The 8 crystals of space group P4/mmm in the table are listed with their elastic constant C33, volume per atom, elastic constant C13 and Young's modulus. These were obtained from calculations with SevenNet-l3i5 in SevenNet 0.13.0.

```
crystal,C33 (GPa),volume per atom (Å³),C13 (GPa),Young's modulus (GPa)
Sn2SeS,117.2,26.340,21.9,58.25
Mg2SnPF3,132.4,17.855,27.7,81.85
SrCaCu2S4,98.5,20.458,32.4,60.07
YCd4AsO4,115.6,17.296,48.7,77.05
CdCuO2,184.2,11.790,51.3,121.83
Mg3BN3,282.2,10.900,51.9,130.82
LaSiB12,370.4,10.287,65.6,126.43
TaCo2Ru,245.8,13.209,166.8,128.79
```

Crystals with a larger volume per atom mostly have a lower elastic constant C33. An exception: Sn2SeS, with a larger volume per atom than SrCaCu2S4 (26.340 Å³ against 20.458 Å³), has an elastic constant C33 of 117.2 GPa, which is higher than the 98.5 GPa of SrCaCu2S4. Highest value of volume per atom: Sn2SeS, 26.340 Å³. Lowest value: LaSiB12, 10.287 Å³.